Net spin moment per atom and density of states near the Fermi level of films that contain iron

Ran 13 films that contain iron in FLEUR with PW91. The table lists the resulting net spin moment per atom and density of states near the Fermi level. Crystal structures: relaxed with PBEsol first. The values here were calculated on those.

| crystal | crystal structure | film | net moment per atom (μB) | DOS within 0.2 eV of the Fermi level (states/eV per atom) |
|---|---|---|---|---|
| Fe3Ge(0001) | P6_3/mmc | 8.3 Å | 1.599 | 0.74 |
| Fe2CoNi(110) | P4/mmm | 8.1 Å | 1.985 | 0.79 |
| Mn3FeAs2(100) | – | 7 Å, Fe at the surface | 1.678 | 0.81 |
| FeNi3(111) | Cu3Au type | 8.1 Å | 1.174 | 0.82 |
| GaFe3(0001) | P6_3/mmc | 8.2 Å | 1.732 | 0.83 |
| FeRh(110) | CsCl type | 10.5 Å | 2.109 | 0.90 |
| FeCo2Pt(001) | – | 9 Å, Fe at the surface | 1.698 | 0.94 |
| Fe3Co5Cu2(010) | – | 10 Å, Cu at the surface | 1.645 | 0.97 |
| Mn2Fe3Co5(010) | – | 10 Å, Mn at the surface | 2.241 | 0.97 |
| Fe2Ni3(100) | – | 7 Å, Fe at the surface | 1.510 | 1.03 |
| FeNi3Pt(100) | – | 7 Å, Pt at the surface | 0.992 | 1.13 |
| Fe3Co5Ru2(010) | – | 10 Å, Ru at the surface | 1.824 | 1.22 |
| FeCo(001) | Cmme | 7.9 Å | 2.175 | 1.30 |

Largest value of density of states near the Fermi level is for FeCo(001) (1.30 states/eV per atom). Smallest is for Fe3Ge(0001) (0.74 states/eV per atom). In this table, density of states near the Fermi level does not track net spin moment per atom in any visible way.